# Computed lattice parameter b, lattice parameter a and density for a set of crystals of space group P2/m that contain bismuth

This table gathers calculated values of the lattice parameter b, lattice parameter a and density for 6 crystals of space group P2/m that contain bismuth. All of them come from SevenNet-0+D3(BJ) calculations run in SevenNet 0.13.0.

| crystal | b (Å) | a (Å) | density (g/cm³) |
|---|---|---|---|
| RbKBi2F8 | 4.1550 | 7.20 | 5.40 |
| BiSbTeSe2 | 4.1699 | 7.24 | 7.08 |
| Li6LaYBi4 | 4.6360 | 7.26 | 6.79 |
| CsRbBi2F8 | 4.1869 | 7.26 | 5.71 |
| Bi4Te4SeS | 4.2627 | 7.38 | 7.78 |
| BiSbTe3 | 4.3079 | 7.47 | 7.30 |

As a broad tendency, the crystals with a higher density are also the ones with a larger lattice parameter a, though not in every case. Not every pair fits the tendency. The density of BiSbTeSe2 (7.08 g/cm³) is higher than that of CsRbBi2F8 (5.71 g/cm³), but the lattice parameter a of BiSbTeSe2, 7.24 Å, is smaller than the 7.26 Å found for CsRbBi2F8.